For this exercise we computed the densities of states near the Fermi level of 13 crystals that contain niobium with RPBE, using SIESTA, and collected the results in the following table. The structures entering these calculations come from an earlier relaxation with PBEsol. Only the mean atomic mass stands apart here, as it is obtained from the formula and not from the calculations.

```json
[
  {"crystal": "ZrNb3", "structure": "Cmmm", "DOS within 0.2 eV of the Fermi level (states/eV per atom)": 1.58, "mean atomic mass (u)": 92},
  {"crystal": "Nb7V", "structure": "P2/m", "DOS within 0.2 eV of the Fermi level (states/eV per atom)": 1.48, "mean atomic mass (u)": 88},
  {"crystal": "Nb2Co3Ru3", "structure": "P-4m2", "DOS within 0.2 eV of the Fermi level (states/eV per atom)": 1.09, "mean atomic mass (u)": 83},
  {"crystal": "ScTaNb2Mn2", "structure": "Imm2", "DOS within 0.2 eV of the Fermi level (states/eV per atom)": 0.71, "mean atomic mass (u)": 87},
  {"crystal": "Hf2NbO6", "structure": "P-3m1", "DOS within 0.2 eV of the Fermi level (states/eV per atom)": 0.69, "mean atomic mass (u)": 61},
  {"crystal": "TiNbO4", "structure": "Cmmm", "DOS within 0.2 eV of the Fermi level (states/eV per atom)": 0.58, "mean atomic mass (u)": 34},
  {"crystal": "TaNbS5", "structure": "Amm2", "DOS within 0.2 eV of the Fermi level (states/eV per atom)": 0.56, "mean atomic mass (u)": 62},
  {"crystal": "TaNbAl6", "structure": "P4/mmm", "DOS within 0.2 eV of the Fermi level (states/eV per atom)": 0.54, "mean atomic mass (u)": 54},
  {"crystal": "HfNb3N4", "structure": "Pm-3m", "DOS within 0.2 eV of the Fermi level (states/eV per atom)": 0.44, "mean atomic mass (u)": 64},
  {"crystal": "Ta2NbSi6", "structure": "C222", "DOS within 0.2 eV of the Fermi level (states/eV per atom)": 0.37, "mean atomic mass (u)": 69},
  {"crystal": "TiNbSi2C4", "structure": "P3m1", "DOS within 0.2 eV of the Fermi level (states/eV per atom)": 0.32, "mean atomic mass (u)": 31},
  {"crystal": "KLaTiNbO6", "structure": "F-43m", "DOS within 0.2 eV of the Fermi level (states/eV per atom)": 0.22, "mean atomic mass (u)": 41},
  {"crystal": "BaSrZrNbO6", "structure": "F-43m", "DOS within 0.2 eV of the Fermi level (states/eV per atom)": 0.21, "mean atomic mass (u)": 51}
]
```

As for the density of states near the Fermi level, the two ends of the range are marked by ZrNb3 with 1.58 states/eV per atom and by BaSrZrNbO6 with 0.21 states/eV per atom. If you plot the density of states near the Fermi level against the mean atomic mass, most points follow a rising trend, so a higher mean atomic mass usually means a higher density of states near the Fermi level. You can see an exception in Ta2NbSi6 and TiNbO4: Ta2NbSi6 has the higher mean atomic mass of the two, 69 u compared with 34 u, and still its density of states near the Fermi level (0.37 states/eV per atom) is lower than that of TiNbO4 (0.58 states/eV per atom). If we split the table into the 3 crystals that contain titanium and the remaining ones, the mean density of states near the Fermi level is 0.37 states/eV per atom for the first group and 0.77 states/eV per atom for the second. With mean atomic masses of 88 u and 87 u, Nb7V and ScTaNb2Mn2 are practically alike in this respect, but their densities of states near the Fermi level of 1.48 states/eV per atom and 0.71 states/eV per atom are clearly apart.